# The basal-plane lattice thermal conductivity at 300 K and Poisson's ratio of crystals of space group R-3m that contain nitrogen

The values in the table come from PET-MAD-S 1.6 calculations in UPET and give the basal-plane lattice thermal conductivity at 300 K and Poisson's ratio of 13 crystals of space group R-3m that contain nitrogen.

| crystal | basal-plane lattice thermal conductivity at 300 K (W/(m K)) | Poisson's ratio |
|---|---|---|
| Zr3Ge3N8 | 6 | 0.33 |
| ZnSiN2 | 14 | 0.30 |
| ZnGeN2 | 7 | 0.30 |
| ScInN2 | 17 | 0.25 |
| Sc3GaN4 | 11 | 0.25 |
| HfGe5N8 | 10 | 0.23 |
| ScAl2InN4 | 13 | 0.23 |
| GaAlN2 | 13 | 0.22 |
| Ge5SnN8 | 28 | 0.21 |
| MgGeN2 | 22 | 0.20 |
| Sc3AlN4 | 20 | 0.19 |
| Si3Ge3N8 | 43 | 0.19 |
| Al4GaN5 | 20 | 0.19 |

The table shows a general tendency for the Poisson's ratio to decrease as the basal-plane lattice thermal conductivity at 300 K increases, although not in every case. The tendency does not hold for ZnSiN2 and HfGe5N8. With 14 W/(m K) against 10 W/(m K), ZnSiN2 has the higher basal-plane lattice thermal conductivity at 300 K, yet its Poisson's ratio is higher: 0.30 against 0.23. The same happens for ScInN2 and GaAlN2. Here ScInN2 has the higher basal-plane lattice thermal conductivity at 300 K of the two, 17 W/(m K) against 13 W/(m K) for GaAlN2, and yet its Poisson's ratio is higher, at 0.25 compared with 0.22.